For 10 films with (110) faces, the table gives minimum direct gap and electron affinity as calculated with PBE+D4 in VASP. The crystal structures come from an earlier relaxation with PBEsol.

```
crystal        crystal structure                     film  minimum direct gap (eV)  electron affinity (eV)
RbBr(110)              CsCl type                   11.5 Å                     3.66                    1.48
Rb2IBr(110)               P4/mmm                   14.2 Å                     4.08                    1.63
RbI(110)               CsCl type                   18.5 Å                     3.27                    1.67
CaSO4(110)                 F-43m                    9.0 Å                     4.04                    2.62
Si2N2O(110)               Cmc2_1                   14.1 Å                     3.92                    2.96
MgZnO2(110)               P4/mmm                    6.4 Å                     2.65                    3.23
Al2Ga5N7(110)                  –  11 Å, Al at the surface                     1.88                    3.76
AlN(110)               rock salt                    5.7 Å                     0.80                    3.80
InP(110)                       –    8 Å, P at the surface                     1.33                    3.89
In2AsP(110)                    –    9 Å, P at the surface                     0.92                    4.17
```

Crystals with a larger minimum direct gap mostly have a smaller electron affinity. Against this tendency, CaSO4(110) has a larger minimum direct gap than RbBr(110) (4.04 eV against 3.66 eV) and yet a larger electron affinity (2.62 eV against 1.48 eV).

In2AsP(110) has the largest electron affinity, 4.17 eV, and RbBr(110) the smallest, 1.48 eV. The 3 crystals that contain rubidium have a mean electron affinity of 1.59 eV, the others one of 3.49 eV.